The table below lists the maximum gap near the Fermi level and maximum atomic spin moment of 16 point defects in crystals that contain oxygen, calculated with r2SCAN+rVV10 in the unnamed code. The structures were not relaxed in these runs. They had been relaxed earlier with r2SCAN.

| crystal | crystal structure | defect | max. gap near the Fermi level (eV) | max. spin moment of an atom (μB) |
|---|---|---|---|---|
| Ni2SiO4 | spinel | S-doped, cell of 28 atoms | 1.291 | 1.7 |
| Ag2SO3 | P2_1/c | Bi-doped, cell of 48 atoms | 2.080 | 0.2 |
| LiCr3O8 | Pnnm | Mg-doped, cell of 48 atoms | 1.094 | 2.3 |
| CuScO2 | P6_3/mmc | middle pair of P dopants, cell of 32 atoms | 1.397 | 0.3 |
| LiSiBO4 | I-4 | Ni-doped, cell of 35 atoms | 3.989 | 1.9 |
| CaMoO4 | I4_1/a | Na-doped, cell of 48 atoms | 3.704 | 0.1 |
| NiSbO3 | R3 | Sb-on-Ni antisite (site 1 of 2), cell of 40 atoms | 1.437 | 1.6 |
| SrWO4 | I4_1/a | P-doped, cell of 24 atoms | 1.586 | 0.3 |
| MgTi2O5 | Cmcm | Ag-doped, cell of 48 atoms | 1.514 | 0.5 |
| LiCoO2 | R-3m | Co vacancy, cell of 27 atoms | 1.008 | 0.3 |
| Na7Al3O8 | P-1 | Al vacancy (site 1 of 3), cell of 35 atoms | 1.866 | 0.8 |
| Al5HO8 | P6_3mc | Zn-doped, cell of 28 atoms | 5.103 | 0.2 |
| Si2GeO6 | C2 | Ge vacancy, cell of 35 atoms | 3.279 | 0.7 |
| Ba3Zr2O7 | I4/mmm | Zr vacancy, cell of 23 atoms | 2.562 | 0.9 |
| CaMo2PbO8 | I-4 | Cu interstitial, cell of 25 atoms | 1.335 | 0.4 |
| Na2NiO2 | Immm | Ni vacancy, cell of 34 atoms | 1.165 | 0.5 |

No clear relation between the maximum gap near the Fermi level and the maximum atomic spin moment was found in this table. The maximum gap near the Fermi level ranged from 1.008 eV for the Co vacancy in LiCoO2 to 5.103 eV for Zn-doped Al5HO8.